Calculated density, elastic constant C44 and elastic constant C12 for crystals that contain tungsten

Here are calculated values for 6 crystals that contain tungsten, covering density, elastic constant C44 and elastic constant C12, obtained with MACE-MPA-0 using MACE.

```
crystal            density (g/cm³)  C44 (GPa)  C12 (GPa)
K2WCl2F4 (P4/mmm)            3.467          3          9
HfWSe8 (P422)                6.960         24         27
Ta2WN3 (P-6)                15.037         79        394
TiCu2W (P4/mmm)             10.434         98        127
Mn3Zn4W (P4/mmm)             9.039         94        151
WMoB4 (P-3m1)                9.609        165        165
```

Ta2WN3 has the highest elastic constant C12 in the table at 394 GPa, while K2WCl2F4 has the lowest at 9 GPa. As a rough rule in this table, the elastic constant C12 is higher for crystals whose density is higher, although not every pair follows it. The trend breaks for TiCu2W relative to Mn3Zn4W, where a higher density (10.434 g/cm³ rather than 9.039 g/cm³) comes with an elastic constant C12 that is lower, namely 127 GPa rather than 151 GPa.